For 8 crystals that contain carbon, the densities of states near the Fermi level were calculated with LDA (VWN) in FLEUR and are given in the table. Structures had been relaxed with PBE before these calculations. The formula alone determines the mean atomic mass given in the table.

```
crystal          mean atomic mass (u)  DOS within 0.2 eV of the Fermi level (states/eV per atom)
Mn3AsC (Pm-3m)                   50.3                                                      0.989
TaVSiC (R3m)                     68.0                                                      0.904
MgNi3C (Pm-3m)                   42.5                                                      0.868
NbVSiC (P4/mmm)                  46.0                                                      0.670
Ta4NbC5 (R-3m)                   87.7                                                      0.355
TaNbC2 (P4/mmm)                  74.5                                                      0.342
TaC (rock salt)                  96.5                                                      0.324
HfWCN (R3m)                      97.1                                                      0.318
```

Mean atomic mass and density of states near the Fermi level tend to move in opposite directions in this table. Mn3AsC and MgNi3C do not fit. The mean atomic mass is higher for Mn3AsC (50.3 u against 42.5 u), while the density of states near the Fermi level of Mn3AsC is higher (0.989 states/eV per atom against 0.868 states/eV per atom). Of all entries, Mn3AsC has the highest density of states near the Fermi level, at 0.989 states/eV per atom, and HfWCN the lowest, at 0.318 states/eV per atom.